Crystals that contain yttrium: mean nearest-neighbour distance and Fermi velocity

For 8 crystals that contain yttrium, the mean nearest-neighbour distance and Fermi velocity shown below come from calculations with WC, run in Quantum ESPRESSO. The column for mean atomic mass is the exception here: it is read off the formula, not computed.

```
crystal	mean nearest-neighbour distance (Å)	mean Fermi velocity (×10⁵ m/s)	mean atomic mass (u)
YIn3 (Cu3Au type)	3.2344	7.316	108.3
LiY2Pt (Heusler)	3.0169	3.163	95.0
YAg3 (Fm-3m)	2.9436	6.116	103.1
YAl3 (Fm-3m)	2.9377	7.366	42.5
YS (rock salt)	2.7354	8.993	60.5
YGa2 (P6/mmm)	2.6533	6.357	76.1
YB2 (P6/mmm)	2.1591	6.007	36.8
YNiC2 (Amm2)	1.8194	3.540	42.9
```

Where the mean nearest-neighbour distance is larger, the mean atomic mass is mostly higher too. YAl3 and YGa2 go against this tendency. YAl3 has the larger mean nearest-neighbour distance (2.9377 Å against 2.6533 Å), yet its mean atomic mass is lower than that of YGa2: 42.5 u compared with 76.1 u. YAg3 and YAl3 have nearly the same mean nearest-neighbour distance, 2.9436 Å and 2.9377 Å, but clearly different mean atomic masses: 103.1 u and 42.5 u. Looking at mean nearest-neighbour distance alone, YIn3 leads with 3.2344 Å, and YNiC2 trails with 1.8194 Å.